I calculated the volume per atom and minimum direct gap of 9 crystals of three elements with r2SCANh, running VASP, and set out the values in the table below.

```
crystal                volume per atom (Å³)  minimum direct gap (eV)
NbRuP (half-Heusler)                 16.266                    2.469
KNbO3 (R3m)                          12.894                    4.475
Ga3As2P (I-4m2)                      21.746                    1.905
LuSiO (R-3m)                         16.300                    1.706
TiZnO3 (R-3)                         10.287                    4.454
HfZnO3 (R-3)                         11.423                    5.893
NbRuAs (half-Heusler)                17.249                    2.544
NbRuSb (half-Heusler)                19.287                    2.352
Ga3SbAs2 (I-4m2)                     24.529                    0.934
```

No crystal in the table exceeds Ga3SbAs2 in volume per atom (24.529 Å³), and none falls below TiZnO3 (10.287 Å³). There is a tendency, though not a strict one, for the volume per atom to decrease as the minimum direct gap increases. A counterexample: NbRuSb (minimum direct gap 2.352 eV, volume per atom 19.287 Å³) and LuSiO (minimum direct gap 1.706 eV, volume per atom 16.300 Å³). The minimum direct gap of NbRuSb is larger, yet its volume per atom is larger. Averaged over the 4 crystals that contain oxygen, the volume per atom is 12.726 Å³. For the remaining crystals the mean is 19.815 Å³.